The following table lists 11 crystals of space group Pmn2_1 together with their volume per atom, maximum atomic spin moment and formation energy, values that were obtained from PBE+U calculations carried out in VASP. The mean atomic mass listed in the table is not a result of the calculations but follows directly from the chemical formula.

```
crystal,mean atomic mass (u),volume per atom (Å³),max. spin moment of an atom (μB),formation energy (eV/atom)
NaLuMn2O6,40.38,10.4,3.1,-2.41
VCo2O3F3,30.42,11.3,2.7,-2.23
Na3Li2CrO4,19.88,12.2,2.9,-1.83
LiV2O5,23.60,12.8,1.0,-2.41
KTaCr3O9,37.14,12.8,2.4,-2.36
RbTaCr3O9,40.46,12.9,2.4,-2.36
CsTaCr3O9,43.85,13.2,2.5,-2.35
MnAg2SiO4,45.34,14.0,4.6,-1.82
Na2FeGeO4,29.81,14.2,3.7,-1.97
Na3CoAg2O4,40.76,14.2,3.0,-1.10
Eu2Ge5N8,51.94,14.3,6.7,-0.53
```

The maximum atomic spin moment and the formation energy broadly move together in this set, so that crystals with a larger maximum atomic spin moment mostly show a higher formation energy as well. An exception can be seen in NaLuMn2O6 compared with CsTaCr3O9, since NaLuMn2O6 has a larger maximum atomic spin moment (3.1 μB as opposed to 2.5 μB) but a lower formation energy (-2.41 eV/atom as opposed to -2.35 eV/atom). The comparison of Na2FeGeO4 with Na3CoAg2O4 gives a further exception. Here the larger maximum atomic spin moment belongs to Na2FeGeO4 (3.7 μB, against 3.0 μB for Na3CoAg2O4), while the formation energy of Na2FeGeO4, at -1.97 eV/atom, is lower than the -1.10 eV/atom found for Na3CoAg2O4. Of all the crystals listed, Eu2Ge5N8 shows the largest maximum atomic spin moment (6.7 μB), while the smallest maximum atomic spin moment belongs to LiV2O5 (1.0 μB).